Crystals of space group P4/nmm: maximum zone-centre phonon frequency without LO shift, band gap and minimum optical phonon frequency

For 9 crystals of space group P4/nmm I have put together the maximum zone-centre phonon frequency without LO shift, band gap and minimum optical phonon frequency below. None of these numbers are measured. They come from optB88-vdW calculations run in SIESTA. The mean atomic mass is fixed by the formula, so it is not something the calculations produced.

\begin{tabular}{lrrrr}
\hline
crystal & max. phonon at Γ, no LO shift (cm⁻¹) & band gap (eV) & min. optical phonon at Γ (cm⁻¹) & mean atomic mass (u) \\
\hline
CdPbPF & 291.0 & 0.7 & 24.35 & 92.4 \\
CuCl & 235.2 & 1.1 & 47.29 & 49.5 \\
LiMgBi & 341.4 & 0.0 & 50.72 & 80.1 \\
CuBr & 169.7 & 1.1 & 62.23 & 71.7 \\
BaIF & 251.0 & 4.2 & 68.00 & 94.4 \\
BaBrF & 263.1 & 5.2 & 74.19 & 78.7 \\
LiMgSb & 362.4 & 0.0 & 74.50 & 51.0 \\
BaClF & 286.9 & 5.8 & 80.90 & 63.9 \\
FeS & 395.0 & 0.0 & 237.65 & 44.0 \\
\hline
\end{tabular}

Take BaClF 5.8 eV, BaBrF 5.2 eV, BaIF 4.2 eV. Only one element is replaced each time, by the next one down the same group, and the band gap goes down at each step. On the whole, the maximum zone-centre phonon frequency without LO shift goes down as the band gap goes up: where the band gap is larger, the maximum zone-centre phonon frequency without LO shift is mostly lower. Compare BaClF with CuBr: the band gap is 5.8 eV for BaClF and 1.1 eV for CuBr, so BaClF has the larger band gap. Even so, its maximum zone-centre phonon frequency without LO shift of 286.9 cm⁻¹ is higher than the 169.7 cm⁻¹ of CuBr. The 3 crystals that contain barium have a mean band gap of 5.1 eV, the others one of 0.5 eV.